## Films that contain selenium: electron affinity and mean nearest-neighbour distance

The table lists the electron affinity and mean nearest-neighbour distance of 11 films that contain selenium. All values were calculated with PBEsol in VASP.

| crystal | crystal structure | film | electron affinity (eV) | mean nearest-neighbour distance (Å) |
|---|---|---|---|---|
| MgBeSe2(11-20) | P3m1 | 5.8 Å | 3.209 | 2.27 |
| GaCuSe2(110) | I-42d | 4.0 Å | 3.686 | 2.34 |
| Mg2Zn2TeSe3(11-20) | – | 8 Å, Te at the surface | 3.608 | 2.46 |
| CdHgSeS(11-20) | P3m1 | 6.4 Å | 4.307 | 2.51 |
| MgSe(10-10) | wurtzite | 11.0 Å | 3.670 | 2.52 |
| Cd3TeSeS(100) | Imm2 | 4.4 Å | 3.728 | 2.54 |
| Mg2SeS(11-20) | R-3m | 9.4 Å | 3.825 | 2.55 |
| Mg4TeSe3(010) | Cm | 8.6 Å | 3.503 | 2.55 |
| Cd3Se2S(11-20) | P-3m1 | 7.9 Å | 4.761 | 2.57 |
| Ag4TeSe(010) | Pc | 8.7 Å | 4.325 | 2.61 |
| Cd4TeSe3(10-10) | – | 15 Å, Te at the surface | 4.512 | 2.64 |

There is a tendency for mean nearest-neighbour distance and electron affinity to move in the same direction. Crystals with a larger mean nearest-neighbour distance mostly show a larger electron affinity. Mg4TeSe3(010) and CdHgSeS(11-20) run against this trend. Mg4TeSe3(010) has the larger mean nearest-neighbour distance (2.55 Å against 2.51 Å). Yet its electron affinity is smaller, at 3.503 eV against 4.307 eV. The electron affinity of Cd3Se2S(11-20) is the largest in this set, at 4.761 eV. At the other end, MgBeSe2(11-20) has an electron affinity of 3.209 eV. Averaged over the 5 crystals that contain magnesium, the electron affinity is 3.563 eV. Averaged over the rest, it is 4.220 eV.